Computed transverse speed of sound and formation energy across crystals of space group Amm2

The table below lists transverse speed of sound and formation energy for 15 crystals of space group Amm2, all calculated at the SevenNet-0 level with SevenNet.

```
crystal,transverse speed of sound (km/s),formation energy (eV/atom)
BaPb3HF7,1.68,-2.3539
ZrHf3Se8,1.52,-1.1514
NiCu2Sn,1.74,-0.0793
Ti3Al8W,1.74,-0.4064
Ti3Co2PdGe3,2.29,-0.6778
Ca8BiSb3O2,2.30,-1.6174
Mg3CdH6F2,2.94,-0.8025
Nb4Cr4CN3,2.89,-0.6880
Ga3InSbAs3,1.96,-0.2575
TaVN2,3.26,-0.9883
Ga4As3P,2.43,-0.3670
MnFeB2,3.62,-0.4177
BaSrPb2HF7,1.89,-2.7398
SrCa5GeSnO2,2.85,-1.6053
CaHf2PbO6,2.75,-2.9895
```

Here, formation energy seems unrelated to transverse speed of sound. Of the crystals listed, 3 contain lead. Their mean formation energy is −2.6944 eV/atom, while the remaining ones average −0.7549 eV/atom.